## Crystals of three elements: Debye temperature, density and Poisson's ratio

Each row of the table is one of 11 crystals of three elements, and the columns give the Debye temperature, density and Poisson's ratio. These numbers were not measured but calculated, with PBEsol in GPAW.

```
crystal,elastic Debye temperature (K),density (g/cm³),Poisson's ratio
Cd2SnS3 (P-3m1),282.1,5.8,0.3177
GaAgSe2 (I-42d),206.6,5.7,0.3661
MgZnTe2 (P-4m2),198.2,4.7,0.3328
TiFeTe (half-Heusler),423.6,7.8,0.2839
Mg2TeS (P3m1),231.6,3.1,0.3583
KAg2Sb (Heusler),152.7,6.9,0.3925
CaClF (P4/nmm),400.8,3.1,0.2861
CdHg2Se3 (Cmc2_1),152.5,7.2,0.3756
LiInSe2 (P3m1),179.2,4.5,0.3394
MgTeO4 (Cmcm),378.3,4.5,0.2533
AlGaRu2 (Heusler),481.0,9.3,0.2910
```

There is a tendency in the table: where the Debye temperature is higher, the Poisson's ratio is usually lower. It is a tendency, not a strict law, so some crystals may not follow it. One exception is given by AlGaRu2 and MgTeO4, with values of Debye temperature of 481.0 K and 378.3 K and values of Poisson's ratio of 0.2910 and 0.2533. Here the crystal with the higher Debye temperature, AlGaRu2, has the higher Poisson's ratio. The Debye temperature spans a range from 152.5 K for CdHg2Se3 up to 481.0 K for AlGaRu2. These are the lowest and highest values in the table.